Results for sheets that contain oxygen: effective electron mass and electron affinity

Each row of the table is one of 8 sheets that contain oxygen, with its effective electron mass and electron affinity as obtained from rVV10 calculations in the unnamed code.

| crystal | form | electron mass (mₑ) | electron affinity (eV) |
|---|---|---|---|
| Tl2O | single layer | 0.14 | 4.00 |
| PbSeO3 | single layer | 0.92 | 2.58 |
| CoMoTeO6 | 2 layers | 4.96 | 5.71 |
| Sn2O3 | single layer | 0.85 | 3.75 |
| PdPtTe4O10 | 2 layers | 1.01 | 4.08 |
| MoO3 | 2 layers | 0.67 | 6.76 |
| CaCl2O4 | single layer | 0.90 | 2.29 |
| PbO | 2 layers | 0.63 | 2.57 |

Of the crystals in the table, MoO3 has the largest electron affinity, at 6.76 eV, and CaCl2O4 has the smallest, at 2.29 eV. In this table, the electron affinity and the effective electron mass show no clear relation to each other.